# Table of point defects in crystals that contain tin with maximum gap near the Fermi level and maximum atomic spin moment

Each row of the table is one of 6 point defects in crystals that contain tin. The columns give the maximum gap near the Fermi level and maximum atomic spin moment. These are results of TASK calculations in VASP. The crystal structures were relaxed beforehand with r2SCAN.

| crystal | crystal structure | defect | max. gap near the Fermi level (eV) | max. spin moment of an atom (μB) |
|---|---|---|---|---|
| ZnSnP2 | I-42d | Nb-doped, cell of 32 atoms | 0.3 | 0.742 |
| SnO2 | rutile | 25% Na | 2.4 | 0.740 |
| SiGe3Sn2N8 | R3m | Ge vacancy, cell of 27 atoms | 0.8 | 0.624 |
| Ba2TiSnO6 | Fm-3m | 4.17% P | 1.8 | 0.366 |
| Sr2SnO4 | Cmce | Bi-doped, cell of 28 atoms | 2.9 | 0.192 |
| SiGe4SnN8 | I-4 | Al-doped, cell of 28 atoms | 2.9 | 0.115 |

The maximum atomic spin moment and the maximum gap near the Fermi level tend to move in opposite directions. There may be exceptions. An exception is SnO2 with 25% Na. Its maximum atomic spin moment of 0.740 μB is larger than the 0.624 μB of the Ge vacancy in SiGe3Sn2N8. Its maximum gap near the Fermi level of 2.4 eV is larger than the 0.8 eV of the Ge vacancy in SiGe3Sn2N8. No crystal in the table has a maximum atomic spin moment above that of Nb-doped ZnSnP2, which is 0.742 μB. No crystal has one below that of Al-doped SiGe4SnN8, which is 0.115 μB.